Values of mean nearest-neighbour distance, work function and surface energy for 13 films with (100) faces that contain silicon follow. They were calculated with PBEsol in GPAW 26.7.0.

| crystal | crystal structure | film | mean nearest-neighbour distance (Å) | work function (eV) | surface energy (J/m²) |
|---|---|---|---|---|---|
| Si5Ge4C(100) | Imm2 | 5.6 Å | 2.19 | 4.693 | 1.069 |
| Si3Ge2C(100) | I-4m2 | 5.4 Å | 2.17 | 4.979 | 1.087 |
| Ir2RuSi6(100) | I4/mmm | 5.9 Å | 2.40 | 4.811 | 1.444 |
| PdPtSiGe(100) | Pmn2_1 | 5.4 Å | 2.41 | 4.712 | 1.509 |
| PdPtSi2(100) | Pmn2_1 | 10.6 Å | 2.39 | 4.904 | 1.659 |
| ZrCuSiAs(100) | P4/nmm | 3.6 Å | 2.45 | 4.764 | 1.665 |
| Zr2SiGe(100) | Pmn2_1 | 7.6 Å | 2.58 | 3.592 | 1.891 |
| Ti2Si3Ge(100) | C2 | 6.3 Å | 2.54 | 4.287 | 1.978 |
| NbSiAs(100) | P4/nmm | 8.7 Å | 2.56 | 4.600 | 2.102 |
| HfSi2(100) | Fddd | 6.3 Å | 2.56 | 3.897 | 2.274 |
| NiSi(100) | Pnma | 5.1 Å | 2.27 | 4.972 | 2.413 |
| WMoSi4(100) | C2/m | 11.7 Å | 2.55 | 4.494 | 2.719 |
| ZrCo2Si2(100) | I4/mmm | 5.6 Å | 2.32 | 4.574 | 2.863 |

On the whole, the mean nearest-neighbour distance is smaller where the work function is larger. The trend does not hold for ZrCuSiAs(100) and ZrCo2Si2(100). ZrCuSiAs(100) has the larger work function, 4.764 eV against 4.574 eV, but its mean nearest-neighbour distance is larger, 2.45 Å against 2.32 Å.